## Lattice parameter c and mean nearest-neighbour distance in a set of crystals of space group P6_3cm

For 8 crystals of space group P6_3cm, the lattice parameter c and mean nearest-neighbour distance were calculated with MACE-MPA-0 using MACE. The results are collected in the following table. Unlike the other columns, the mean atomic mass is derived from the formula alone and not from the calculations.

```
crystal,mean atomic mass (u),c (Å),mean nearest-neighbour distance (Å)
YAgO3,48.95,11.57,2.119
ScAgO3,40.16,11.43,2.073
Li8IrO6,22.92,10.84,1.952
Li8RhO6,16.96,10.75,1.941
Li8GeO6,14.94,10.89,1.910
Li8CoO6,14.03,10.85,1.916
Li8TiO6,13.29,10.94,1.927
Li8SiO6,11.97,10.79,1.868
```

Crystals with a larger mean nearest-neighbour distance tend to have a higher mean atomic mass as well, although the relation is not strict. Against this tendency, Li8TiO6 has a larger mean nearest-neighbour distance than Li8GeO6 (1.927 Å and 1.910 Å) but a lower mean atomic mass (13.29 u and 14.94 u). Descending one group of the periodic table in the series Li8CoO6 1.916 Å, Li8RhO6 1.941 Å, Li8IrO6 1.952 Å, the mean nearest-neighbour distance increases at every step. The largest mean nearest-neighbour distance in the table belongs to YAgO3 (2.119 Å), whereas the smallest mean nearest-neighbour distance is found for Li8SiO6 (1.868 Å).